Here the mean nearest-neighbour distance and surface energy of 8 films that contain silicon are shown. Each value was calculated in UPET 0.3.1, with PET-OMat-S as the method.

| crystal | crystal structure | film | mean nearest-neighbour distance (Å) | surface energy (J/m²) |
|---|---|---|---|---|
| Si2GeC(11-20) | P3m1 | 8.6 Å | 2.070 | 0.277 |
| LaSi2(100) | I4_1/amd | 8.7 Å | 2.600 | 0.934 |
| CoNiSi2(100) | P2_1 | 4.4 Å | 2.288 | 1.271 |
| ZrSiC2(11-20) | R3m | 4.9 Å | 1.931 | 1.376 |
| Pt2SiGe(010) | Pmc2_1 | 12.2 Å | 2.418 | 1.475 |
| ScNiSi(010) | Pnma | 8.0 Å | 2.450 | 1.761 |
| ZnSiN2(100) | Pna2_1 | 13.2 Å | 1.786 | 1.850 |
| WMoSi4(110) | Cmme | 3.9 Å | 2.395 | 2.428 |

- A clear link between mean nearest-neighbour distance and surface energy is not apparent in this set of crystals.
- If Pt2SiGe(010) is compared with WMoSi4(110), almost equal values of mean nearest-neighbour distance are found, 2.418 Å and 2.395 Å. The surface energy is clearly different, though: 1.475 J/m² and 2.428 J/m².
- Of all crystals in the table, LaSi2(100) has the largest mean nearest-neighbour distance, 2.600 Å, while ZnSiN2(100) has the smallest mean nearest-neighbour distance, 1.786 Å.